Volume per atom, maximum zone-centre phonon frequency without LO shift, Young's modulus and transverse speed of sound for a set of crystals that contain carbon

I run PET-MAD-S 1.6 calculations in UPET for 14 crystals that contain carbon, and the table shows the resulting volume per atom, maximum zone-centre phonon frequency without LO shift, Young's modulus and transverse speed of sound.

| crystal | structure | volume per atom (Å³) | max. phonon at Γ, no LO shift (cm⁻¹) | Young's modulus (GPa) | transverse speed of sound (km/s) |
|---|---|---|---|---|---|
| V2WCN2 | P3m1 | 9.3 | 696 | 557.39 | 4.898 |
| Nb2WCN2 | C2 | 10.8 | 602 | 475.34 | 4.329 |
| Ta5NbV2C8 | P2/m | 10.6 | 704 | 395.91 | 3.708 |
| Ta3WC4 | R-3m | 10.9 | 647 | 374.75 | 3.155 |
| ZrHf4CN4 | R3m | 11.9 | 596 | 350.80 | 3.418 |
| TaVCN | P4/mmm | 10.0 | 599 | 338.52 | 3.477 |
| Nb4CN2 | I-4m2 | 12.3 | 584 | 261.71 | 3.531 |
| Ta4NbC5 | P-6m2 | 11.6 | 578 | 261.05 | 2.823 |
| Nb2Si2CN | P4mm | 11.6 | 673 | 251.37 | 3.869 |
| Nb5MoAs3C3 | P3m1 | 14.1 | 628 | 245.08 | 3.424 |
| TaSiC2 | P-4m2 | 12.2 | 763 | 226.36 | 3.292 |
| ZrNbRuC | P-6m2 | 14.7 | 554 | 194.93 | 2.937 |
| Ga5In3C6 | Pm | 14.5 | 725 | 142.35 | 2.978 |
| TaSi4Ge4C | Cm | 19.3 | 706 | 97.95 | 2.695 |

The Young's modulus ranges from 97.95 GPa for TaSi4Ge4C up to 557.39 GPa for V2WCN2. As a rule, though not a strict one, a crystal with a higher Young's modulus has a smaller volume per atom. Against this tendency, Nb2WCN2 has a higher Young's modulus than TaVCN (475.34 GPa against 338.52 GPa) and yet a larger volume per atom (10.8 Å³ against 10.0 Å³). I find the same kind of exception when I compare Nb4CN2 with Nb2Si2CN. With 261.71 GPa against 251.37 GPa, Nb4CN2 has the higher Young's modulus, and still its volume per atom is larger: 12.3 Å³, where Nb2Si2CN gives 11.6 Å³. Averaged over the crystals that contain tungsten, 3 in all, the Young's modulus is 469.16 GPa. For the rest it is 251.46 GPa.